Effective hole mass and band gap of selected crystals that contain strontium

Calculation setup: PBEsol, code VASP. The table gives effective hole mass and band gap for 7 crystals that contain strontium. The structures had been relaxed with PBE beforehand. The average atomic mass column is taken from the chemical formula, not computed.

```
crystal	hole mass (mₑ)	band gap (eV)	mean atomic mass (u)
SrCaPt3O8 (R3m)	2.72	0.700	64.7
Sr4Sb2O (I4/mmm)	0.26	0.936	87.1
SrCuBiSe3 (Cmcm)	1.27	1.069	99.5
Sr2HfSnO6 (P4/m)	1.13	3.208	56.8
Sr4Hf3O10 (I4/mmm)	1.37	3.553	61.5
SrCaWMoO8 (I-4)	2.44	3.669	44.6
BaSr3F8 (Pm-3m)	2.94	6.347	46.0
```

Of all entries, BaSr3F8 has the largest band gap, at 6.347 eV. SrCaPt3O8 has the smallest, at 0.700 eV. In most cases, the crystal with the higher mean atomic mass has the smaller band gap. The tendency breaks for SrCuBiSe3 and SrCaPt3O8. Although the mean atomic mass of SrCuBiSe3 (99.5 u) is higher than that of SrCaPt3O8 (64.7 u), the band gap of SrCuBiSe3 (1.069 eV) is larger than that of SrCaPt3O8 (0.700 eV).